Calculated values (HSE03, VASP) of the band gaps are tabulated for 6 crystals of space group Pm that contain oxygen. Geometries: relaxed earlier with r2SCAN. The mean atomic mass requires no calculation beyond the formula.

| crystal | mean atomic mass (u) | band gap (eV) |
|---|---|---|
| Sr2CaMgC4O12 | 24 | 6.2 |
| LaYH2O4 | 37 | 5.2 |
| Mg2ZnCdS2O2 | 40 | 2.3 |
| ZnCdBi4O12 | 67 | 0.7 |
| Mg2ZnCdTeSO2 | 52 | 0.5 |
| Mg2ZnCdTe2O2 | 64 | 0.3 |

The band gap and the mean atomic mass tend to move in opposite directions. Against the tendency, the mean atomic mass of ZnCdBi4O12 is higher than that of Mg2ZnCdTeSO2 (67 u against 52 u), although ZnCdBi4O12 has the larger band gap (0.7 eV against 0.5 eV).